## Table of density, mean nearest-neighbour distance and maximum zone-centre phonon frequency without LO shift for crystals of space group I-4m2

This table gives calculated density, mean nearest-neighbour distance and maximum zone-centre phonon frequency without LO shift for 17 crystals of space group I-4m2. The calculations used PET-OMat-S and were run in UPET 0.3.1.

| crystal | density (g/cm³) | mean nearest-neighbour distance (Å) | max. phonon at Γ, no LO shift (cm⁻¹) |
|---|---|---|---|
| AlSb2P3 | 3.87 | 2.5360 | 406 |
| TiVO4 | 3.88 | 1.9416 | 594 |
| Sc2GeSe4 | 4.74 | 2.6904 | 252 |
| SiGe9 | 4.81 | 2.4771 | 376 |
| Cd3Se2S | 5.10 | 2.6348 | 242 |
| YAl2Ga4SbN8 | 5.20 | 1.9852 | 665 |
| ErVO4 | 5.76 | 1.9356 | 680 |
| GeSb2Te2Se2 | 5.79 | 2.8966 | 137 |
| Ba2TiMnSb4 | 5.80 | 3.0648 | 231 |
| ScAlIn2N4 | 6.38 | 2.1571 | 543 |
| PdSiGe | 6.48 | 2.6129 | 200 |
| GeBi2Te2Se2 | 6.78 | 2.9401 | 140 |
| Hg5TeS4 | 7.25 | 2.6349 | 239 |
| Hg3TeS2 | 7.29 | 2.6620 | 227 |
| GePb3C2 | 8.41 | 2.4331 | 436 |
| HfCoWSi2 | 10.49 | 2.4645 | 517 |
| VWCN | 11.15 | 2.1018 | 606 |

As a rule, though with some exceptions, the maximum zone-centre phonon frequency without LO shift is lower for crystals whose mean nearest-neighbour distance is larger. Compared with PdSiGe, Sc2GeSe4 has a larger mean nearest-neighbour distance (2.6904 Å versus 2.6129 Å) but a higher maximum zone-centre phonon frequency without LO shift (252 cm⁻¹ versus 200 cm⁻¹), contrary to the general pattern. A mean maximum zone-centre phonon frequency without LO shift of 627 cm⁻¹ is found for the 3 crystals that contain vanadium, against 329 cm⁻¹ for all others in the table. It remains open, from calculations like these, whether each crystal can be made. Some of them exist only on paper.